**Crystals of space group I4mm that contain oxygen: density and lattice parameter a**

For 8 crystals of space group I4mm that contain oxygen, density and lattice parameter a were calculated with UPET at the PET-MAD-S 1.6+D3(BJ) level, and the results are collected below. As for the mean atomic mass, it is given by the formula rather than computed.

```
crystal    mean atomic mass (u)  density (g/cm³)   a (Å)
BaSrTi2O6                    42              5.6  5.5633
TiWO5                        45              4.3  5.1238
TaVO5                        45              4.4  5.0846
TaNbO5                       51              4.5  5.2382
Ti2SnPbO6                    52              6.7  5.4220
Ca3TaBiO7                    52              5.4  3.8317
TaSbO5                       55              5.0  5.2927
ZrTiPb2O6                    65              8.1  5.6735
```

Looking across the table, density and lattice parameter a tend to rise together, although the trend is not strict. The trend does not hold for Ca3TaBiO7 and TiWO5. Although Ca3TaBiO7 has the higher density (5.4 g/cm³ against 4.3 g/cm³), its lattice parameter a is smaller: 3.8317 Å against 5.1238 Å. Ranked by density, ZrTiPb2O6 stands at the top with 8.1 g/cm³ and TiWO5 at the bottom with 4.3 g/cm³.